### A computational survey of longitudinal speed of sound, elastic constant C13 and formation energy in crystals of three elements

Here I report calculated longitudinal speed of sound, elastic constant C13 and formation energy for 9 crystals of three elements. All values come from PBE calculations carried out in VASP 6.6.1.

| crystal | structure | longitudinal speed of sound (km/s) | C13 (GPa) | formation energy (eV/atom) |
|---|---|---|---|---|
| CsRbH2 | R-3m | 2.6 | 5.7 | -0.16 |
| Na2ClF | P4/mmm | 4.9 | 13.6 | -2.16 |
| Mg2SeS | P-4m2 | 5.3 | 43.6 | -1.33 |
| Al2TlP3 | I-4m2 | 5.3 | 52.1 | -0.32 |
| Ga2CS | R3m | 5.5 | 27.3 | -0.05 |
| TaNbMo3 | R3m | 5.6 | 183.6 | -0.14 |
| GaCuO2 | P6_3/mmc | 6.1 | 91.5 | -1.32 |
| AlIn2N3 | P-3m1 | 6.7 | 83.5 | -0.08 |
| Zr3MoN4 | P-6m2 | 7.1 | 167.9 | -1.26 |

The elastic constant C13 ranges from 5.7 GPa for CsRbH2 to 183.6 GPa for TaNbMo3. In general, the elastic constant C13 is higher where the longitudinal speed of sound is higher, although the trend is not strict. An exception: AlIn2N3 has a higher longitudinal speed of sound than TaNbMo3 (6.7 km/s against 5.6 km/s), yet its elastic constant C13 of 83.5 GPa is lower than the 183.6 GPa of TaNbMo3. Although the longitudinal speed of sound of Ga2CS (5.5 km/s) is close to that of TaNbMo3 (5.6 km/s), their elastic constants C13 differ markedly, at 27.3 GPa and 183.6 GPa.